# Band gaps of crystals that contain strontium

Using CP2K 2026.2 with optB88-vdW, we obtained the band gaps of 8 crystals that contain strontium, listed in the table below. Structures used here come from earlier relaxations with PBE. Mean atomic masses are taken from the formulas and do not depend on the calculations.

```
crystal              band gap (eV)  mean atomic mass (u)
SrIr2 (cubic Laves)           0.00                 157.4
SrCa2MgSi2 (Pmc2_1)           0.25                  41.4
SrCaSi (Pnma)                 0.31                  51.9
Sr3Ti2O7 (I4/mmm)             1.91                  39.2
SrTiO3 (I4/mcm)               1.92                  36.7
SrZrO3 (Cmcm)                 3.59                  45.4
SrHfO3 (Cmcm)                 4.06                  62.8
SrClF (P4/nmm)                5.94                  47.4
```

Across the table, the mean atomic mass and the band gap vary without a clear connection. The band gap spans from 0.00 eV for SrIr2 to 5.94 eV for SrClF.